### Distance to the site's neighbours, change in volume per atom and maximum gap near the Fermi level for point defects in crystals that contain oxygen

We calculated the distance to the site's neighbours, change in volume per atom and maximum gap near the Fermi level of 7 point defects in crystals that contain oxygen with PBE, using the unnamed code, and the results are listed below.

| crystal | crystal structure | defect | mean distance to neighbours (Å) | change in volume (%) | max. gap near the Fermi level (eV) |
|---|---|---|---|---|---|
| MgZn4O5 | R3m | 8.33% Ga | 1.909 | 0.753 | 0.728 |
| TiCoO3 | R-3 | Hf-doped, cell of 40 atoms | 2.093 | 1.669 | 0.340 |
| Y2O3 | P-3m1 | Al-doped, cell of 45 atoms | 2.395 | -0.341 | 4.218 |
| La2O3 | P-3m1 | N-doped, cell of 30 atoms | 2.431 | 0.298 | 3.140 |
| MgZn3Cd2O6 | C2 | 12.5% Sb | 2.142 | 0.956 | 0.723 |
| Mg2SiSnO6 | R3 | Ga-doped, cell of 40 atoms | 2.029 | -1.228 | 3.546 |
| RbNaH2O2 | Pm | 12.5% F, +1% biaxial strain in the (001) plane | 0.977 | 8.596 | 1.816 |

Among these crystals, RbNaH2O2 with 12.5% F has the largest change in volume per atom (8.596 %) and Ga-doped Mg2SiSnO6 the smallest (-1.228 %). Crystals with a larger maximum gap near the Fermi level tend to have a smaller change in volume per atom, though not in every case. Compare RbNaH2O2 with 12.5% F with MgZn3Cd2O6 with 12.5% Sb: RbNaH2O2 with 12.5% F has a larger maximum gap near the Fermi level (1.816 eV versus 0.723 eV), and still its change in volume per atom of 8.596 % is larger than the 0.956 % of MgZn3Cd2O6 with 12.5% Sb.